**Crystals that contain iron and their maximum zone-centre phonon frequency without LO shift, mean nearest-neighbour distance and transverse speed of sound**

The table below lists maximum zone-centre phonon frequency without LO shift, mean nearest-neighbour distance and transverse speed of sound for 14 crystals that contain iron, all calculated with MEAM in LAMMPS 22 Jul 2025.

| crystal | structure | max. phonon at Γ, no LO shift (cm⁻¹) | mean nearest-neighbour distance (Å) | transverse speed of sound (km/s) |
|---|---|---|---|---|
| Fe5Co2 | C2/m | 293 | 2.4460 | 3.2 |
| Fe2Co2Ni | C2/m | 437 | 2.4698 | 3.2 |
| FeCo | CsCl type | 287 | 2.4757 | 3.2 |
| FeCoNi6 | Pmm2 | 299 | 2.4802 | 3.1 |
| MnFe3 | Cmmm | 272 | 2.4804 | 3.1 |
| Fe4Co3 | R3 | 334 | 2.4884 | 2.7 |
| Fe2Co7Ni | P3m1 | 297 | 2.4915 | 3.1 |
| MnFeCo3Ni3 | P4mm | 292 | 2.4942 | 3.0 |
| MnFe2Ni9 | P-3m1 | 309 | 2.4951 | 3.1 |
| CrFe2Co2Ni7 | P-4m2 | 299 | 2.5010 | 3.1 |
| MnFe2Co2Ni7 | Pmmm | 301 | 2.5033 | 3.2 |
| MnFeNi2 | P4mm | 280 | 2.5036 | 2.7 |
| Fe2CoNi | Imm2 | 305 | 2.5155 | 2.9 |
| Fe7Ni2 | P-31m | 251 | 2.5333 | 2.5 |

Crystals with a higher transverse speed of sound tend to have a smaller mean nearest-neighbour distance. MnFe2Co2Ni7 runs against this tendency: its transverse speed of sound of 3.2 km/s is higher than that of Fe4Co3 (2.7 km/s), yet its mean nearest-neighbour distance, 2.5033 Å, is larger than the 2.4884 Å of Fe4Co3. Between Fe5Co2, at 2.4460 Å, and Fe7Ni2, at 2.5333 Å, lie all other mean nearest-neighbour distances of the table.